## Films with (10-11) faces, mean nearest-neighbour distance and work function

The 9 films with (10-11) faces in the table are listed with their mean nearest-neighbour distance and work function. These were obtained from calculations with r2SCAN in VASP 6.6.1.

| crystal | crystal structure | film | mean nearest-neighbour distance (Å) | work function (eV) |
|---|---|---|---|---|
| B6P(10-11) | R-3m | 9.5 Å | 1.7527 | 5.9 |
| MoB2(10-11) | P6/mmm | 4.1 Å | 1.8417 | 4.9 |
| VB2(10-11) | – | 8 Å, V at the surface | 1.8714 | 4.6 |
| HfVB4(10-11) | – | 8 Å, Hf at the surface | 1.8861 | 3.7 |
| Al(10-11) | R-3m | 5.8 Å | 2.5756 | 4.3 |
| RhPb(10-11) | P6/mmm | 12.1 Å | 2.6654 | 4.2 |
| Ag(10-11) | R-3m | 12.3 Å | 2.8672 | 4.4 |
| LaAu2(10-11) | P6/mmm | 13.5 Å | 2.8837 | 3.2 |
| Sc(10-11) | hcp | 5.0 Å | 3.0559 | 3.3 |

The largest work function belongs to B6P(10-11) (5.9 eV), the smallest work function to LaAu2(10-11) (3.2 eV). Crystals with a larger mean nearest-neighbour distance mostly have a smaller work function. Ag(10-11) and HfVB4(10-11) run against this tendency. Ag(10-11) has the larger mean nearest-neighbour distance, 2.8672 Å against 1.8861 Å, but its work function, 4.4 eV, is larger than the 3.7 eV of HfVB4(10-11). With mean nearest-neighbour distance values of 2.8672 Å and 2.8837 Å, Ag(10-11) and LaAu2(10-11) are nearly alike in this respect, yet their work function is 4.4 eV and 3.2 eV, respectively.